### Point defects in crystals that contain germanium: maximum shift of a host atom, outward shift of the neighbours and defect formation energy from calculation

We calculated the maximum shift of a host atom, outward shift of the neighbours and defect formation energy of 11 point defects in crystals that contain germanium using PET-OMat-S as implemented in UPET. The table below collects the values.

| crystal | crystal structure | defect | max. shift of a host atom (Å) | mean outward shift of neighbours (Å) | defect formation energy (eV) |
|---|---|---|---|---|---|
| SiGeSnN4 | Pm | Ge-on-Si antisite (site 1 of 2), cell of 28 atoms | 0.09 | 0.087 | 1.989 |
| Si4GeC3 | Amm2 | Ge-on-Si antisite (next to 2 C), cell of 32 atoms | 0.09 | 0.061 | 0.972 |
| Ge2TeSe2S | – | S-on-Ge antisite (next to 2 S and 4 Se), sheet, cell of 36 atoms | 0.17 | 0.018 | 1.706 |
| Co2SiGe | P2_1 | Si-on-Co antisite (next to 6 Co, 3 Ge and 4 Si), cell of 32 atoms | 0.20 | 0.018 | 2.972 |
| NbWSi3Ge | Pm | W vacancy (next to 4 Ge and 6 Si), cell of 23 atoms | 0.15 | 0.016 | 3.616 |
| Ta2W2Si7Ge | Cm | Si vacancy (site 3 of 7), cell of 35 atoms | 0.11 | -0.003 | 2.221 |
| Ti2SiGe | P2/m | Si vacancy, +1.5% biaxial strain in the (001) plane, cell of 23 atoms | 0.12 | -0.011 | 1.999 |
| Si3Ge2 | R3m | Si-on-Ge antisite (site 1 of 4), cell of 40 atoms | 0.04 | -0.035 | -0.076 |
| Hf3Ge2 | P4/mbm | Hf vacancy (6-fold site), cell of 29 atoms | 0.18 | -0.080 | 3.068 |
| Si7Ge5 | P3m1 | Si vacancy (site 4 of 7), cell of 47 atoms | 0.48 | -0.111 | 3.196 |
| Si3Ge | P3m1 | Ge vacancy, −1.5% biaxial strain in the (0001) plane, cell of 35 atoms | 0.50 | -0.408 | 3.194 |

The largest maximum shift of a host atom belonged to the Ge vacancy in Si3Ge (0.50 Å), the smallest to the Si-on-Ge antisite in Si3Ge2 (0.04 Å). Broadly, the crystals with the larger maximum shifts of a host atom were also those with the higher defect formation energies. The tendency did not hold for the S-on-Ge antisite in Ge2TeSe2S and the Si vacancy in Ta2W2Si7Ge. Although the S-on-Ge antisite in Ge2TeSe2S had the larger maximum shift of a host atom, 0.17 Å against 0.11 Å, its defect formation energy was lower (1.706 eV against 2.221 eV). Each defect carried no charge, and its energy was counted relative to the pure elements with which atoms were exchanged.